The table below lists 6 point defects in crystals that contain selenium with their distance to the site's neighbours, change in volume per atom and maximum atomic spin moment. All of these values come from PBE calculations run in VASP 6.6.1.

| crystal | crystal structure | defect | mean distance to neighbours (Å) | change in volume (%) | max. spin moment of an atom (μB) |
|---|---|---|---|---|---|
| HfSnSe2S2 | C2 | Al-doped, cell of 30 atoms | 2.33 | -1.0 | 0.26 |
| KVCu2Se4 | Ama2 | 25% Co | 2.35 | -0.7 | 1.66 |
| MgZnSe2 | P-4m2 | 25% Fe | 2.48 | -1.9 | 3.31 |
| ZnSe | wurtzite | 12.5% Fe, +2% biaxial strain in the (0001) plane | 2.48 | -0.2 | 3.30 |
| Sc2MnSe4 | I4_1/amd | Cr-doped, cell of 28 atoms | 2.52 | -0.3 | 4.22 |
| Mn2ZnSe4 | I4_1/amd | Mg-doped, cell of 28 atoms | 2.56 | 1.3 | 3.80 |

- If you sort by change in volume per atom, the distance to the site's neighbours tends to climb along with it. It is a tendency, not a strict rule.
- One pair that breaks the pattern is KVCu2Se4 with 25% Co and MgZnSe2 with 25% Fe. The change in volume per atom of KVCu2Se4 with 25% Co is -0.7 % and that of MgZnSe2 with 25% Fe is -1.9 %, yet the distance to the site's neighbours of KVCu2Se4 with 25% Co, 2.35 Å, is smaller than the 2.48 Å of MgZnSe2 with 25% Fe.
- Of all the crystals here, Mg-doped Mn2ZnSe4 has the largest change in volume per atom, at 1.3 %, and MgZnSe2 with 25% Fe has the smallest, at -1.9 %.